Calculations with PBE+D3 in CP2K gave the effective electron mass and band gap of the 10 crystals of three elements in this table. The structures had been relaxed beforehand with a different method, r2SCAN. The mean atomic mass follows directly from the formula and is not a calculated value.

| crystal | structure | electron mass (mₑ) | mean atomic mass (u) | band gap (eV) |
|---|---|---|---|---|
| Mg3SeS2 | R3 | 0.229 | 36.00 | 3.0 |
| Si3SnO8 | P2 | 0.362 | 27.58 | 3.7 |
| Cd4Te3Se | I-42m | 0.054 | 113.93 | 0.6 |
| SnSiO4 | Pnc2 | 0.273 | 35.13 | 2.5 |
| Zn4Te3Se | I-42m | 0.085 | 90.41 | 1.1 |
| Ag3AsS3 | C2/c | 0.966 | 70.67 | 1.7 |
| K2SiF6 | Fm-3m | 0.569 | 24.47 | 7.7 |
| Cd2HF3 | Pn-3m | 0.865 | 47.14 | 2.8 |
| InAlN2 | Cm | 0.181 | 42.45 | 1.3 |
| SiSn3O8 | P2 | 0.211 | 42.68 | 1.7 |

Where the effective electron mass is larger, the band gap tends to be larger as well. Ag3AsS3 breaks this tendency: its effective electron mass is larger than that of Mg3SeS2 (0.966 mₑ against 0.229 mₑ), yet its band gap is smaller (1.7 eV against 3.0 eV). Of these, Ag3AsS3 has the largest effective electron mass (0.966 mₑ) and Cd4Te3Se the smallest effective electron mass (0.054 mₑ). The mean effective electron mass is 0.123 mₑ among the 3 crystals that contain selenium and 0.490 mₑ among the rest.

Band gaps from PBE+D3 usually fall below measured ones.